Calculations with PBE in VASP were carried out for 11 crystals of space group Pm that contain oxygen, and the resulting density, mean nearest-neighbour distance, effective electron mass and band gap are collected in the table. With PBE, a slight overestimate of the volume is usual, which makes the densities slightly too low.

| crystal | density (g/cm³) | mean nearest-neighbour distance (Å) | electron mass (mₑ) | band gap (eV) |
|---|---|---|---|---|
| Li8H6BrClO6 | 1.73 | 1.4674 | 0.58 | 4.611 |
| Li6AsPO8 | 2.76 | 1.7611 | 0.78 | 4.475 |
| Ca4Se3SO12 | 3.47 | 1.8260 | 1.54 | 3.898 |
| Si2GePbO8 | 6.44 | 1.8615 | 0.31 | 0.735 |
| W2GeSnO10 | 4.70 | 1.8639 | 0.74 | 0.843 |
| Nb2VSbO10 | 4.55 | 1.8725 | 2.30 | 0.773 |
| Zn3AlGaO6 | 5.23 | 1.9572 | 0.22 | 1.232 |
| MgZn6CdO8 | 5.28 | 2.0110 | 0.15 | 0.691 |
| Zn2CdSnO4 | 6.07 | 2.0585 | 0.67 | 0.318 |
| KScHfSnO6 | 5.58 | 2.0816 | 0.46 | 2.537 |
| CaZnCd2O4 | 5.11 | 2.1149 | 0.18 | 0.714 |

A higher density mostly goes together with a smaller band gap in this table. An exception is found for KScHfSnO6 and Nb2VSbO10: KScHfSnO6 has the higher density of the two (5.58 g/cm³ against 4.55 g/cm³), yet its band gap is larger (2.537 eV against 0.773 eV). A further exception is found for Si2GePbO8 and MgZn6CdO8: Si2GePbO8 has the higher density of the two (6.44 g/cm³ against 5.28 g/cm³), yet its band gap is larger (0.735 eV against 0.691 eV). In terms of density, Si2GePbO8 comes out on top with 6.44 g/cm³, and Li8H6BrClO6 at the bottom with 1.73 g/cm³.